# Calculated shear modulus, transverse speed of sound and minimum direct gap for crystals of four elements

This table collects calculated shear modulus, transverse speed of sound and minimum direct gap for 15 crystals of four elements. The method throughout is PBE, and the program is GPAW.

| crystal | shear modulus (GPa) | transverse speed of sound (km/s) | minimum direct gap (eV) |
|---|---|---|---|
| MgZnSi2O6 (R3) | 93.5 | 4.64 | 4.5 |
| KLaHf2O6 (P4/mmm) | 91.9 | 3.53 | 3.6 |
| SrTi2PbO6 (Pmm2) | 38.5 | 2.57 | 2.9 |
| HfSi2SnO8 (I-4m2) | 93.6 | 3.95 | 2.7 |
| CsCdIF2 (Pmmm) | 11.0 | 1.50 | 2.2 |
| SrMoGeO6 (P312) | 38.8 | 2.87 | 2.0 |
| CsSnI2Cl (Pmmm) | 5.8 | 1.19 | 1.8 |
| SrTi2SnO6 (P4/mmm) | 96.1 | 4.23 | 1.7 |
| K2Ca2AsP (P4mm) | 10.8 | 2.21 | 1.6 |
| ScGaInN3 (P3m1) | 106.8 | 4.03 | 1.6 |
| CaPbB4C4 (I422) | 72.6 | 3.89 | 1.1 |
| AlGaAg2Te4 (I-4) | 17.0 | 1.77 | 0.6 |
| TaNbAl2Fe4 (R-3m) | 134.3 | 3.90 | 0.3 |
| LiScCoH5 (P4/nmm) | 37.2 | 3.60 | 0.2 |
| Zn2HgTe2Se (I-4m2) | 19.2 | 1.76 | 0.2 |

As a rule, crystals with a higher shear modulus also have a higher transverse speed of sound, though the tendency is not strict. One exception is TaNbAl2Fe4. Its shear modulus is higher than that of MgZnSi2O6 (134.3 GPa against 93.5 GPa), yet its transverse speed of sound is lower (3.90 km/s against 4.64 km/s). The highest shear modulus in the table belongs to TaNbAl2Fe4 (134.3 GPa). The lowest shear modulus belongs to CsSnI2Cl (5.8 GPa).